# How crystals that contain potassium compare in Grüneisen parameter and band gap

The table below lists the Grüneisen parameter and band gap of 8 crystals that contain potassium, all calculated with PBEsol in VASP 6.6.1.

```
crystal,structure,Grüneisen parameter at 300 K,band gap (eV)
Rb3KF4,Pm-3m,1.7,5.62
RbK3F4,Pm-3m,1.7,5.75
RbK3I4,Pm-3m,1.6,3.81
KScO2,R-3m,1.6,3.59
K4SeS,P4/mmm,1.3,2.19
K8Se3S,Pm-3m,1.3,2.14
K4ZnAs2,R-3m,1.2,0.75
K3Bi,P6_3/mmc,1.2,0.00
```

Look down the table and a trend appears: crystals whose Grüneisen parameter is larger usually have a band gap that is larger. Among the 3 crystals that contain rubidium, the mean band gap is 5.06 eV. The remaining crystals average 1.73 eV. No crystal in the table exceeds the band gap of RbK3F4, at 5.75 eV, and none falls below that of K3Bi, at 0.00 eV.